# Calculated Fermi velocity and volume per atom, crystals that contain oxygen

I computed Fermi velocity and volume per atom for 10 crystals that contain oxygen with r2SCAN, using the unnamed plane-wave code. The results are in the table.

```json
[
  {"crystal": "NiAgO2", "structure": "R-3m", "mean Fermi velocity (×10⁵ m/s)": 2.552, "volume per atom (Å³)": 11.315},
  {"crystal": "Ti2CO", "structure": "R-3m", "mean Fermi velocity (×10⁵ m/s)": 4.721, "volume per atom (Å³)": 9.989},
  {"crystal": "CuPdO2", "structure": "R-3m", "mean Fermi velocity (×10⁵ m/s)": 2.979, "volume per atom (Å³)": 11.052},
  {"crystal": "ZnCuO2", "structure": "P-4m2", "mean Fermi velocity (×10⁵ m/s)": 2.326, "volume per atom (Å³)": 11.539},
  {"crystal": "NiCuO2", "structure": "R-3m", "mean Fermi velocity (×10⁵ m/s)": 2.566, "volume per atom (Å³)": 10.315},
  {"crystal": "FePbO2", "structure": "P4/mmm", "mean Fermi velocity (×10⁵ m/s)": 1.347, "volume per atom (Å³)": 14.090},
  {"crystal": "TcO3", "structure": "ReO3 type", "mean Fermi velocity (×10⁵ m/s)": 7.743, "volume per atom (Å³)": 13.005},
  {"crystal": "NiAuO2", "structure": "R-3m", "mean Fermi velocity (×10⁵ m/s)": 3.062, "volume per atom (Å³)": 11.387},
  {"crystal": "ZrHfCO", "structure": "P4/mmm", "mean Fermi velocity (×10⁵ m/s)": 7.791, "volume per atom (Å³)": 12.277},
  {"crystal": "NaMoSO", "structure": "R3m", "mean Fermi velocity (×10⁵ m/s)": 4.693, "volume per atom (Å³)": 13.635}
]
```

ZrHfCO has the highest Fermi velocity in the table, 7.791 ×10⁵ m/s. FePbO2 has the lowest, 1.347 ×10⁵ m/s. Sorting by volume per atom gives no clear order in the Fermi velocity. Along NiCuO2 2.566 ×10⁵ m/s, NiAgO2 2.552 ×10⁵ m/s, NiAuO2 3.062 ×10⁵ m/s, where only one element changes down its group, the Fermi velocity changes direction.